Crystals of space group Cm: calculated minimum direct gap, density and effective hole mass

Using the unnamed code at the PBE+D3(BJ) level, we calculated the minimum direct gap, density and effective hole mass of 9 crystals of space group Cm. The results are tabulated below.

```
crystal,minimum direct gap (eV),density (g/cm³),hole mass (mₑ)
Al6Se5S,1.6,3.393,0.5
MgSn3O4,1.4,5.782,1.6
Al8Se7S,1.3,3.443,0.4
Ga2SeS,1.2,4.525,0.3
Nb2SeS3Br4,1.1,4.688,1.9
In4TeSeS2,0.5,5.135,0.2
Ga3In3Te4Se2,0.4,5.455,0.3
In8Se7S,0.3,5.396,0.1
Ga2In2TeSe3,0.3,5.400,0.1
```

The minimum direct gap and the effective hole mass broadly move together: crystals with a larger minimum direct gap mostly show a larger effective hole mass. For Al6Se5S and Nb2SeS3Br4 the pattern is reversed: Al6Se5S has the larger minimum direct gap (1.6 eV vs 1.1 eV) but the smaller effective hole mass (0.5 mₑ vs 1.9 mₑ).